For 17 crystals of space group P1, the mean nearest-neighbour distance, formation energy and density were calculated with PET-OMat-S in UPET 0.3.1 and collected in the table below. The mean atomic mass in the table was not a result of the calculations but followed from the formula.

```
crystal          mean nearest-neighbour distance (Å)  formation energy (eV/atom)  mean atomic mass (u)  density (g/cm³)
ScAl6Ga3In2P12                                  2.40                       -0.51                    42             3.17
Si6GeSn                                         2.40                        0.08                    45             3.33
Li4Al2Ga2Te5Se3                                 2.54                       -0.80                    69             4.07
AlGa3Sb2P6                                      2.43                       -0.17                    55             4.14
Al3Ga2InAs6                                     2.49                       -0.38                    65             4.42
AlGaIn2As2P2                                    2.46                       -0.33                    67             4.48
NaAgBi2P4Se12                                   2.34                       -0.26                    81             4.77
Ga2TeSe2                                        2.46                       -0.49                    85             4.92
Ga4SbAs2P                                       2.47                       -0.28                    73             4.93
AlGaIn2Sb2As2                                   2.60                       -0.19                    90             5.02
AlGaIn2Sb4                                      2.74                       -0.12                   102             5.09
Si3Ge5SnPb                                      2.49                        0.10                    77             5.10
In4TeSeS4                                       2.63                       -0.43                    79             5.21
MgZnCd6Hg2Se10                                  2.62                       -0.60                    98             5.58
AuPtGe2Sn6                                      2.77                       -0.13                   125             8.65
Pd5Pt3Se8                                       2.46                       -0.32                   109             8.90
Al8Ag3Au4Pt                                     2.61                       -0.34                    95             9.13
```

The formation energy and the density showed no clear relation in this table. The formation energy ranged from -0.80 eV/atom for Li4Al2Ga2Te5Se3 to 0.10 eV/atom for Si3Ge5SnPb. Of the crystals in the table, 3 contain germanium. Their mean formation energy was 0.02 eV/atom, against -0.37 eV/atom for the others.